Point defects in crystals that contain gallium: maximum shift of a host atom and gap between filled and empty levels

The maximum shift of a host atom and gap between filled and empty levels given here for 7 point defects in crystals that contain gallium are results of rev-vdW-DF2 calculations carried out with VASP 6.6.1.

```json
[
  {"crystal": "Ga3InS4", "crystal structure": "P3m1", "defect": "S vacancy (site 4 of 4), cell of 31 atoms", "max. shift of a host atom (Å)": 0.139, "gap between filled and empty levels (eV)": 0.416},
  {"crystal": "Ga7InTe3Se5", "crystal structure": "P3m1", "defect": "Te-on-Se antisite (site 1 of 5), cell of 48 atoms", "max. shift of a host atom (Å)": 0.103, "gap between filled and empty levels (eV)": 0.120},
  {"crystal": "GaIn3Se4", "crystal structure": "P3m1", "defect": "In vacancy (site 2 of 3), cell of 31 atoms", "max. shift of a host atom (Å)": 1.686, "gap between filled and empty levels (eV)": 0.000},
  {"crystal": "Ga2TeSe", "crystal structure": "P6_3mc", "defect": "Se vacancy, cell of 31 atoms", "max. shift of a host atom (Å)": 0.524, "gap between filled and empty levels (eV)": 0.084},
  {"crystal": "Ga2In2Se3S", "crystal structure": "P3m1", "defect": "Se-on-S antisite, cell of 32 atoms", "max. shift of a host atom (Å)": 0.036, "gap between filled and empty levels (eV)": 0.478},
  {"crystal": "Ga2SeS", "crystal structure": "P-6m2", "defect": "Ga interstitial, cell of 33 atoms", "max. shift of a host atom (Å)": 0.248, "gap between filled and empty levels (eV)": 0.000},
  {"crystal": "GaInSe2", "crystal structure": "R3m", "defect": "In-on-Ga antisite, cell of 28 atoms", "max. shift of a host atom (Å)": 0.164, "gap between filled and empty levels (eV)": 0.264}
]
```

Crystals that contain sulfur, 3 in number, have a mean gap between filled and empty levels of 0.298 eV. For the others the mean is 0.117 eV. Crystals with a larger maximum shift of a host atom tend to have a smaller gap between filled and empty levels. This does not hold for the S vacancy in Ga3InS4 and the Te-on-Se antisite in Ga7InTe3Se5. The maximum shift of a host atom of the S vacancy in Ga3InS4 is larger, 0.139 Å against 0.103 Å, while its gap between filled and empty levels is larger, 0.416 eV against 0.120 eV.